Crystals that contain titanium and their maximum atomic spin moment, degree of spin polarisation near the Fermi level and density of states near the Fermi level

The table contains 11 crystals that contain titanium. For each crystal it shows the maximum atomic spin moment, degree of spin polarisation near the Fermi level and density of states near the Fermi level, calculated with r2SCAN in the unnamed code.

| crystal | max. spin moment of an atom (μB) | degree of spin polarisation (%) | DOS within 0.2 eV of the Fermi level (states/eV per atom) |
|---|---|---|---|
| Zr2TiMoN4 (P3m1) | 0.44 | 7.3 | 0.4 |
| TiAl5 (R32) | 0.68 | 37.6 | 0.4 |
| YTiSi (P4/nmm) | 0.69 | 29.0 | 0.5 |
| LaY2TiO6 (P3m1) | 0.71 | 100.0 | 0.2 |
| LaTiPt2 (Heusler) | 1.38 | 51.9 | 1.0 |
| TiCo6AgC2 (P4/mmm) | 1.58 | 18.1 | 0.5 |
| LiTiCo6C2 (P4/mmm) | 1.61 | 11.4 | 0.4 |
| Ti3CrCN3 (Cm) | 2.08 | 35.5 | 0.3 |
| TiCr3S6 (R3) | 2.87 | 84.5 | 0.5 |
| La2TiMnS6 (Fm-3m) | 3.89 | 1.4 | 0.2 |
| DyTiSi (P4/nmm) | 4.92 | 64.1 | 2.4 |

Among these crystals, the maximum atomic spin moment ranges from 0.44 μB for Zr2TiMoN4 to 4.92 μB for DyTiSi. In this table, the maximum atomic spin moment and the density of states near the Fermi level show no clear relation.